Crystals of space group P4/mmm that contain fluorine: lattice parameter a, density, formation energy and band gap

Below are lattice parameter a, density, formation energy and band gap of 9 crystals of space group P4/mmm that contain fluorine. We calculated them with VASP at the rev-vdW-DF2 level.

| crystal | a (Å) | density (g/cm³) | formation energy (eV/atom) | band gap (eV) |
|---|---|---|---|---|
| MgSiF6 | 3.70 | 2.6 | −3.1065 | 1.3 |
| MnSiF6 | 3.80 | 2.8 | −2.6354 | 0.0 |
| NiSiF6 | 3.65 | 2.8 | −2.3944 | 0.0 |
| ZnSiF6 | 3.74 | 2.9 | −2.6203 | 0.3 |
| Li2MgZnF6 | 3.94 | 2.9 | −2.8272 | 3.5 |
| Li2MgCuF6 | 3.92 | 3.0 | −2.5928 | 0.0 |
| Li2MgCdF6 | 4.18 | 3.0 | −2.6695 | 2.3 |
| CdSiF6 | 4.01 | 3.0 | −2.3977 | 0.0 |
| Li2MgHgF6 | 4.25 | 3.7 | −2.3868 | 0.2 |

Along Li2MgZnF6 3.5 eV, Li2MgCdF6 2.3 eV, Li2MgHgF6 0.2 eV, every step down the group gives a lower value of band gap. On the whole, the band gap is smaller in crystals whose formation energy is higher.

The tendency does not hold for Li2MgHgF6 compared with MnSiF6. Li2MgHgF6 has the higher formation energy, −2.3868 eV/atom against −2.6354 eV/atom. Its band gap of 0.2 eV is still larger than the 0.0 eV of MnSiF6. The 5 crystals that contain magnesium have a mean band gap of 1.5 eV. The others average 0.1 eV.